This table presents the density and volume per atom of 10 crystals of four elements. The values were computed with PBEsol using GPAW 26.7.0. The column for mean atomic mass follows from the formula of each crystal and does not depend on the calculations.

| crystal | density (g/cm³) | mean atomic mass (u) | volume per atom (Å³) |
|---|---|---|---|
| Sr4Fe3WO12 (P4/mmm) | 6.4 | 44.69 | 11.6 |
| CdPbS2O6 (Pm) | 5.9 | 47.97 | 13.5 |
| YAl2SiGe (P3m1) | 4.0 | 48.72 | 20.0 |
| Ca3Ag3AsP2 (P-62m) | 5.4 | 64.52 | 19.7 |
| NbSn3Se2S6 (Cm) | 4.7 | 66.61 | 23.6 |
| KBa2Ta3O9 (P-3m1) | 8.3 | 66.71 | 13.3 |
| Cs2InAgCl6 (Fm-3m) | 4.2 | 70.12 | 27.9 |
| Cu6SbAsSe8 (Amm2) | 5.8 | 75.61 | 21.7 |
| Sc3Ir2RuP3 (Amm2) | 8.9 | 79.26 | 14.7 |
| Ga2In2SbAs3 (P3m1) | 5.5 | 89.45 | 27.0 |

The volume per atom is largest for Cs2InAgCl6, with 27.9 Å³, and smallest for Sr4Fe3WO12, with 11.6 Å³. As a rule, those crystals whose volume per atom is larger have a density that is lower. An exception is Ga2In2SbAs3 compared with YAl2SiGe. Its volume per atom is larger: 27.0 Å³ versus 20.0 Å³. Its density is higher: 5.5 g/cm³ versus 4.0 g/cm³. Because the atoms of Ga2In2SbAs3 weigh 89.45 u on average, compared with 48.72 u for YAl2SiGe, Ga2In2SbAs3 is denser even though its volume per atom is larger. Although the volume per atom of CdPbS2O6 (13.5 Å³) is close to that of KBa2Ta3O9 (13.3 Å³), the two differ markedly in density, with 5.9 g/cm³ and 8.3 g/cm³.